## Band gaps of crystals that contain calcium

The band gaps of 10 crystals that contain calcium were calculated with PBE, using Elk 10.4.9, and are collected in the table. Geometries were taken from a prior relaxation with PBEsol. The mean atomic mass is not a result of the calculations but follows directly from the chemical formula.

| crystal | structure | band gap (eV) | mean atomic mass (u) |
|---|---|---|---|
| CaSi2 | CdI2 type | 0.000 | 32.08 |
| Ca2AuAs | Heusler | 0.225 | 88.01 |
| CaPd | CsCl type | 0.000 | 73.25 |
| CaLi3 | Cu3Au type | 0.000 | 15.22 |
| CaZrO3 | cubic perovskite | 3.365 | 35.86 |
| Ca3TeC | Pm-3m | 0.000 | 51.97 |
| CaSi2 | fluorite | 0.000 | 32.08 |
| CaHfO3 | cubic perovskite | 3.753 | 53.31 |
| Ca3SbN | Pm-3m | 0.375 | 51.20 |
| CaTiO3 | cubic perovskite | 1.928 | 27.19 |

For CaTiO3 1.928 eV, CaZrO3 3.365 eV, CaHfO3 3.753 eV, which differ only in one element taken down a group, the band gap grows steadily. No clear relation between band gap and mean atomic mass is apparent in this table. For the 3 crystals that contain oxygen, the band gap averages 3.015 eV. The other crystals average 0.086 eV.